## Crystals that contain lanthanum and their calculated mean nearest-neighbour distance, density and effective electron mass

The following table reports calculated values of the mean nearest-neighbour distance, density and effective electron mass for 7 crystals that contain lanthanum, obtained at the PBEsol+D3(BJ) level in SIESTA. The column of mean atomic masses derives from the formulas and not from the calculations.

| crystal | mean atomic mass (u) | mean nearest-neighbour distance (Å) | density (g/cm³) | electron mass (mₑ) |
|---|---|---|---|---|
| KLaS2 (R-3m) | 60.5 | 2.94 | 3.7 | 0.57 |
| Cs2NaLaBr4Cl2 (I4/mmm) | 81.8 | 2.95 | 4.0 | 1.12 |
| KLaTe2 (R-3m) | 108.3 | 3.24 | 5.1 | 0.43 |
| LaSO (Cmce) | 62.3 | 2.28 | 5.6 | 0.60 |
| LaAgF4 (R-3m) | 53.8 | 2.38 | 5.7 | 0.57 |
| LaAlO3 (cubic perovskite) | 42.8 | 2.03 | 6.7 | 0.50 |
| LaLuO3 (P2_1/m) | 72.4 | 2.23 | 8.6 | 1.37 |

Taken together, the entries show the density falling as the mean nearest-neighbour distance grows in most cases, so that a larger mean nearest-neighbour distance mostly goes with a lower density. One departure from the trend concerns KLaTe2 and KLaS2. Although the mean nearest-neighbour distance of KLaTe2 is larger, at 3.24 Å compared with 2.94 Å, its density is higher, 5.1 g/cm³ against 3.7 g/cm³.